### Calculated effective hole mass, band gap and effective electron mass of crystals that contain indium

Listed here are the effective hole mass, band gap and effective electron mass of 6 crystals that contain indium. Each value was computed with WC in Quantum ESPRESSO 7.5. The geometries come from an earlier relaxation with PBE.

| crystal | structure | hole mass (mₑ) | band gap (eV) | electron mass (mₑ) |
|---|---|---|---|---|
| In2CdS4 | spinel | 0.98 | 0.86 | 0.093 |
| AlInBN3 | P3m1 | 0.53 | 0.80 | 0.240 |
| CrInO3 | R3c | 3.09 | 0.70 | 0.365 |
| YInN2 | P4/nmm | 0.71 | 0.65 | 0.272 |
| ScInN2 | P4/nmm | 0.49 | 0.46 | 0.312 |
| AlIn2AsP2 | P3m1 | 0.11 | 0.40 | 0.045 |

- The band gap is largest for In2CdS4 (0.86 eV) and smallest for AlIn2AsP2 (0.40 eV).
- Crystals with a larger effective hole mass mostly have a larger band gap too.
- Not every pair fits. For CrInO3 the effective hole mass is 3.09 mₑ, for In2CdS4 it is 0.98 mₑ, so CrInO3 has the larger effective hole mass. Its band gap, 0.70 eV, is still smaller than that of In2CdS4, 0.86 eV.